## Computed values of surface energy and band gap for films that contain oxygen

I used SIESTA with PBEsol to calculate the surface energy and band gap of 9 films that contain oxygen. The table collects the results.

| crystal | crystal structure | film | surface energy (J/m²) | band gap (eV) |
|---|---|---|---|---|
| MgZnO2(110) | P4/mmm | 6.3 Å | 1.09 | 1.4 |
| LaYO3(11-20) | P3m1 | 5.7 Å | 1.38 | 3.1 |
| Sc2O3(10-11) | R-3c | 8.8 Å | 1.94 | 3.5 |
| Sr2CuO3(001) | Immm | 12.5 Å | 0.76 | 0.0 |
| VO2(001) | Pnma | 8.4 Å | 1.13 | 0.0 |
| SiO2(001) | P4_32_12 | 9.1 Å | 2.04 | 3.1 |
| SnO2(001) | rutile | 9.6 Å | 1.94 | 0.3 |
| Al4GeO8(001) | C2/m | 7.6 Å | 1.79 | 1.7 |
| NiO(110) | rock salt | 5.8 Å | 1.23 | 0.0 |

The surface energy ranges from 0.76 J/m² for Sr2CuO3(001) to 2.04 J/m² for SiO2(001). Crystals with a larger band gap mostly have a higher surface energy as well. I note LaYO3(11-20) and SnO2(001) as one departure from the rule. The band gap of LaYO3(11-20) (3.1 eV) is larger than that of SnO2(001) (0.3 eV), and still its surface energy, 1.38 J/m², is lower than 1.94 J/m².